## Calculated surface energy and mean nearest-neighbour distance of films that contain hafnium

For 17 films that contain hafnium, the surface energy and mean nearest-neighbour distance were calculated in UPET 0.3.1 at the PET-OMAD-S level and are listed below.

```
crystal          crystal structure    film  surface energy (J/m²)  mean nearest-neighbour distance (Å)
HfTiO4(110)               I4_1/amd   9.5 Å                    1.0                                 1.85
Hf2V2CN3(010)                 C2/m   7.7 Å                    2.6                                 2.02
Hf2AgN3(11-20)                R-3m   8.2 Å                    2.0                                 2.05
HfTaN2(11-20)                P-6m2   7.5 Å                    2.5                                 2.11
HfTiN(010)                    Cmmm  11.3 Å                    2.4                                 2.11
ZrHf4C5(110)                  C2/m   6.2 Å                    3.7                                 2.13
HfNbCN(11-20)                  R3m   4.8 Å                    3.2                                 2.14
ZrHf2C3(10-10)               P-3m1   8.5 Å                    3.9                                 2.19
HfC(001)                 rock salt  16.1 Å                    1.9                                 2.27
HfTiMo2Si4(100)               C2/m   6.3 Å                    2.5                                 2.43
HfV3(100)                     Cmmm   9.2 Å                    2.1                                 2.43
HfSi2(110)                    Cmcm   7.1 Å                    2.0                                 2.52
HfTa2Si6(001)                 C222  19.9 Å                    2.3                                 2.57
HfPtGe2(100)                Pmn2_1   7.6 Å                    1.4                                 2.58
HfRu(110)                CsCl type  11.3 Å                    2.3                                 2.72
HfTa3(010)                    Cmmm   4.7 Å                    2.2                                 2.73
Hf4CuAu(100)                  C2/m  11.4 Å                    2.4                                 2.79
```

Sorting by mean nearest-neighbour distance does not bring the surface energies into any recognisable pattern.